Refractive index and band gap of crystals that contain phosphorus

The table lists the refractive index and band gap of 14 crystals that contain phosphorus, calculated with PBEsol in VASP. Measured band gaps are usually larger than those from PBEsol.

| crystal | structure | long-wavelength refractive index | band gap (eV) |
|---|---|---|---|
| Rb2BaMgP2O8 | P-3m1 | 1.7 | 5.206 |
| BPS2O2 | C2 | 2.1 | 2.626 |
| NaAg2PS4 | I-42m | 2.5 | 1.516 |
| Mg3P2O8 | R-3m | 1.7 | 4.750 |
| AlGa4AsP4 | Imm2 | 3.3 | 1.363 |
| LaPb2PO6 | Fm-3m | 2.6 | 2.033 |
| AlGa2AsP2 | I-4m2 | 3.3 | 1.337 |
| P3N5 | Imm2 | 2.3 | 2.542 |
| Na3PS4 | P-42_1c | 2.1 | 2.136 |
| Cd2P3I | C2/c | 3.3 | 1.059 |
| BaNa2MgP2O8 | P-3m1 | 1.7 | 5.001 |
| LiPF4 | P-43m | 1.6 | 3.281 |
| Al2AsP | Pmc2_1 | 3.0 | 1.559 |
| AlGa3P4 | Pmm2 | 3.2 | 1.467 |

The 4 crystals that contain aluminium have a mean refractive index of 3.2, the others one of 2.2. A larger band gap tends to go with a lower refractive index. Compare Rb2BaMgP2O8 with LiPF4: band gap 5.206 eV against 3.281 eV, refractive index 1.7 against 1.6. The band gap of Rb2BaMgP2O8 is larger, and still its refractive index is higher.